### Films that contain indium, calculated ionisation energy, surface energy, electron affinity and minimum direct gap

The table holds ionisation energy, surface energy, electron affinity and minimum direct gap for 8 films that contain indium. The values come from PBEsol calculations run in the unnamed plane-wave code.

\begin{tabular}{lrrrrrr}
\hline
crystal & crystal structure & film & ionisation energy (eV) & surface energy (J/m²) & electron affinity (eV) & minimum direct gap (eV) \\
\hline
Al3InSb3As(11-20) & R3m & 8.7 Å & 4.7 & 0.84 & 4.2 & 0.60 \\
In5As3N2(11-20) & R3m & 4.0 Å & 5.3 & 0.33 & 3.9 & 1.40 \\
GaInSbAs(11-20) & R3m & 4.3 Å & 5.1 & 0.35 & 3.7 & 1.45 \\
AlGaIn2As3P(010) & Cm & 8.2 Å & 5.2 & 0.65 & 4.0 & 1.30 \\
InAgO2(11-20) & R-3m & 8.2 Å & 5.1 & 0.96 & 4.6 & 0.47 \\
InAs(110) & zinc blende & 12.9 Å & 4.9 & 0.54 & 4.3 & 0.56 \\
ScInCu2O4(11-20) & P-3m1 & 8.1 Å & 4.4 & 1.02 & 3.9 & 0.60 \\
InAg2BS4(100) & I-4 & 13.9 Å & 4.9 & 0.67 & 3.8 & 1.14 \\
\hline
\end{tabular}

Electron affinity ranges from 3.7 eV for GaInSbAs(11-20) to 4.6 eV for InAgO2(11-20). The tendency is clear but not strict: a larger minimum direct gap usually means a smaller electron affinity. Compare In5As3N2(11-20) with InAg2BS4(100): minimum direct gap 1.40 eV against 1.14 eV, electron affinity 3.9 eV against 3.8 eV. The minimum direct gap of In5As3N2(11-20) is larger, yet its electron affinity is larger.